# Calculated density and mean nearest-neighbour distance across crystals that contain lead

Here we have 10 crystals that contain lead. Their density and mean nearest-neighbour distance were computed with SevenNet-0, using SevenNet 0.13.0. The mean atomic mass column is not a result of the calculations but follows from the formula.

\begin{tabular}{lrrrr}
\hline
crystal & structure & density (g/cm³) & mean atomic mass (u) & mean nearest-neighbour distance (Å) \\
\hline
Pb2SeS & P-3m1 & 7.629 & 131.36 & 3.05 \\
CdPbTeS & R3m & 7.240 & 119.82 & 2.93 \\
WPb2O5 & C2/m & 7.429 & 84.78 & 2.02 \\
Sn2Pb6Te5Se3 & Amm2 & 7.437 & 147.22 & 3.13 \\
SrHfSnPbO6 & P4/mmm & 8.097 & 68.80 & 2.23 \\
ZrRuPb2O6 & R3m & 8.384 & 70.27 & 2.11 \\
Sn2Pb4TeSeS4 & Amm2 & 6.590 & 116.75 & 2.83 \\
SrRu2PbO6 & Imm2 & 7.806 & 59.30 & 2.11 \\
MnAgPtPb & P-43m & 12.316 & 141.27 & 2.83 \\
BaSn2PbO6 & P4\_2/mcm & 7.832 & 67.79 & 2.22 \\
\hline
\end{tabular}

The largest mean nearest-neighbour distance in the table belongs to Sn2Pb6Te5Se3 (3.13 Å), the smallest to WPb2O5 (2.02 Å). The mean nearest-neighbour distance and the mean atomic mass move in the same direction for most of these crystals, with a larger mean nearest-neighbour distance generally meaning a higher mean atomic mass. The tendency does not hold for BaSn2PbO6 and WPb2O5. The mean nearest-neighbour distance is 2.22 Å for BaSn2PbO6 and 2.02 Å for WPb2O5, while the mean atomic mass is 67.79 u and 84.78 u respectively, so the mean atomic mass of BaSn2PbO6 is lower.